Mean nearest-neighbour distance and surface energy across films that contain magnesium

Below are 11 films that contain magnesium. The mean nearest-neighbour distance and surface energy in the table come from MACE-MPA-0 calculations run in MACE 0.3.16.

| crystal | crystal structure | film | mean nearest-neighbour distance (Å) | surface energy (J/m²) |
|---|---|---|---|---|
| MgCd3O4(010) | Amm2 | 13.0 Å | 2.08 | 0.7 |
| MgAl(001) | P2/m | 22.7 Å | 2.89 | 0.6 |
| MgZnCdO3(010) | Cm | 8.3 Å | 1.98 | 0.9 |
| MgWO4(010) | P2/c | 11.5 Å | 1.90 | 0.6 |
| MgCu4P2(001) | P4_2/mnm | 9.3 Å | 2.35 | 0.8 |
| Li3Mg2(100) | C2/m | 7.2 Å | 2.90 | 0.7 |
| Mg3ZnO4(11-20) | P3m1 | 6.6 Å | 1.94 | 1.2 |
| Mg2P2O7(110) | C2/m | 5.0 Å | 1.64 | 0.6 |
| MgZnO2(11-20) | P-6m2 | 8.8 Å | 1.99 | 1.0 |
| MgHf2IN3(110) | P4/mmm | 9.0 Å | 2.29 | 0.6 |
| Mg3Zn2O5(100) | C2/m | 8.6 Å | 2.02 | 2.1 |

Compare MgZnO2(11-20) and Mg3Zn2O5(100): almost equal in mean nearest-neighbour distance (1.99 Å vs. 2.02 Å), yet the surface energy differs clearly (1.0 J/m² vs. 2.1 J/m²). Sorting by mean nearest-neighbour distance does not put the surface energy in any recognizable order. The mean surface energy is 1.3 J/m² among the 4 crystals that contain zinc and 0.7 J/m² among the others.